Table of defect formation energy and maximum shift of a host atom for fluorine interstitials

For 8 fluorine interstitials I calculated the defect formation energy and maximum shift of a host atom with PBEsol, using GPAW, and collected the results below.

```
crystal    crystal structure                            defect  defect formation energy (eV)  max. shift of a host atom (Å)
Si2GeC                  P3m1  F interstitial, cell of 37 atoms                        -2.631                           0.09
Si5Sn3                  Pmm2  F interstitial, cell of 33 atoms                        -2.209                           0.04
Cu3N               ReO3 type  F interstitial, cell of 33 atoms                        -2.080                           0.03
ZnCdO2                  P3m1  F interstitial, cell of 37 atoms                        -0.897                           0.18
TeO2                P4_12_12  F interstitial, cell of 25 atoms                        -0.165                           1.04
GeO2                  P3_221  F interstitial, cell of 28 atoms                         0.396                           0.85
Si3GeO8                   C2  F interstitial, cell of 25 atoms                         0.480                           0.81
ZrHf2GeO8              I-42m  F interstitial, cell of 25 atoms                         0.938                           0.33
```

The F interstitial in ZrHf2GeO8 has the highest defect formation energy in the table at 0.938 eV, and the F interstitial in Si2GeC the lowest at -2.631 eV. On the whole, defect formation energy goes up with maximum shift of a host atom: where the maximum shift of a host atom is larger, the defect formation energy tends to be higher too. This does not hold for the F interstitial in TeO2 and the F interstitial in ZrHf2GeO8, though: the maximum shift of a host atom of the F interstitial in TeO2 is larger (1.04 Å compared with 0.33 Å), yet its defect formation energy is lower than that of the F interstitial in ZrHf2GeO8 (-0.165 eV compared with 0.938 eV). The F interstitial in Si2GeC and the F interstitial in Cu3N are another exception: the F interstitial in Si2GeC has the larger maximum shift of a host atom (0.09 Å against 0.03 Å), yet its defect formation energy is lower (-2.631 eV against -2.080 eV). For the 5 crystals that contain oxygen, the defect formation energy averages 0.150 eV. The others average -2.307 eV.

For the defect energies, atoms are exchanged with the pure elements, and the defects carry no charge.